For 7 crystals of space group P3m1, the volume per atom and elastic constant C33 listed here come from calculations with EAM, carried out in LAMMPS 22 Jul 2025.

```
crystal,volume per atom (Å³),C33 (GPa)
Fe2Co2NiPd,12.0,282.20
AlNiCu2,12.6,157.57
CuAgPt,14.4,213.89
Fe2CoNi,11.3,261.35
Fe8W3Mo,12.9,378.42
TiTaCo,15.6,274.09
CoCuAu,13.6,223.37
```

No consistent relation between the elastic constant C33 and the volume per atom emerges from these values.